The table below lists the bulk modulus and density of states near the Fermi level of 6 elemental crystals, calculated with PBE+D3 in CP2K 2026.2.

```
crystal,bulk modulus (GPa),DOS within 0.2 eV of the Fermi level (states/eV per atom)
Au (fcc),159,0.29
Cu (fcc),164,0.30
Al (fcc),84,0.37
In (I4/mmm),39,0.45
Se (Pm-3m),78,0.49
Sn (I4/mmm),48,0.52
```

- In most cases, the crystals whose density of states near the Fermi level is higher are those whose bulk modulus is lower.
- One exception is Cu, whose density of states near the Fermi level of 0.30 states/eV per atom is higher than the 0.29 states/eV per atom of Au, whilst its bulk modulus, 164 GPa, is higher than 159 GPa.
- The density of states near the Fermi level ranges from 0.29 states/eV per atom for Au to 0.52 states/eV per atom for Sn.